The table below lists the gap between filled and empty levels and maximum atomic spin moment of 10 magnesium vacancies, all calculated with HSE06 in VASP. Before these calculations were made, each structure was relaxed using PBEsol.

| crystal | crystal structure | defect | gap between filled and empty levels (eV) | max. spin moment of an atom (μB) |
|---|---|---|---|---|
| MgZnO2 | R-3m | Mg vacancy, cell of 27 atoms | 0.0 | 0.2 |
| Mg6Te2SeS3 | Pmm2 | Mg vacancy (site 2 of 6), cell of 23 atoms | 0.0 | 0.2 |
| CaMgC2O6 | R-3 | Mg vacancy, cell of 39 atoms | 0.1 | 0.2 |
| MgCdTe2 | P3m1 | Mg vacancy, cell of 35 atoms | 0.1 | 0.2 |
| Mg2Zn3O5 | R3m | Mg vacancy (site 1 of 2), cell of 29 atoms | 0.2 | 0.5 |
| MgZnSe2 | P3m1 | Mg vacancy, cell of 35 atoms | 0.2 | 0.3 |
| Mg2SiO4 | Imma | Mg vacancy (site 2 of 3), cell of 27 atoms | 0.4 | 0.7 |
| MgZn3O4 | Amm2 | Mg vacancy, cell of 31 atoms | 0.4 | 0.4 |
| Mg6ZnO7 | C2/m | Mg vacancy (site 3 of 3), cell of 41 atoms | 0.8 | 0.4 |
| MgSc2O4 | spinel | Mg vacancy, cell of 27 atoms | 1.5 | 0.4 |

As a general tendency, where the maximum atomic spin moment is larger, the gap between filled and empty levels is larger too. This does not hold for every pair. Although the maximum atomic spin moment of the Mg vacancy in Mg2SiO4 (0.7 μB) is larger than that of the Mg vacancy in MgSc2O4 (0.4 μB), the gap between filled and empty levels of the Mg vacancy in Mg2SiO4 is smaller: 0.4 eV against 1.5 eV.